**The band gaps of crystals that contain cadmium**

Below are calculated values for 11 crystals that contain cadmium. The table gives the band gaps, computed with PBEsol in SIESTA. Before these calculations, each structure was relaxed with PBE. A note on the mass column. No calculation is needed for it. It comes from the chemical formula alone.

```
crystal       structure  band gap (eV)  mean atomic mass (u)
Cd6TeSe2S3       P4/mmm           0.00                  88.0
ZnBeCd2Se4           Pm           0.92                  76.9
MgZnCd2O4          P3m1           0.33                  47.3
Mg8ZnCdO10         R-3m           2.22                  26.6
Zn4CdTeS4           R3m           0.17                  63.0
Ca2Cd2SbAsI2       Fmm2           1.12                  94.4
MgCdSn2O6            R3           1.44                  47.0
MnCdSe2        I4_1/amd           0.00                  81.3
Zr4AlCdC2         P-6m2           0.00                  66.0
Mg2ZnCdO4            Cm           1.12                  36.3
Mg2CdO3           P-3m1           1.84                  34.8
```

Compare MgZnCd2O4 and MgCdSn2O6. Their mean atomic mass is nearly the same: 47.3 u and 47.0 u. Their band gap is clearly not: 0.33 eV and 1.44 eV. The mean atomic mass and the band gap tend to move in opposite directions in this table. A crystal with a higher mean atomic mass will most often have a smaller band gap. A few may break the pattern. Here is a case that breaks the rule. Ca2Cd2SbAsI2 has a mean atomic mass of 94.4 u, Zr4AlCdC2 one of 66.0 u. So the mean atomic mass is higher for Ca2Cd2SbAsI2. Its band gap is 1.12 eV, though, and that is larger than 0.00 eV for Zr4AlCdC2.

Keep in mind that not every crystal here has been made. Some exist only on paper, and the calculations cannot tell which.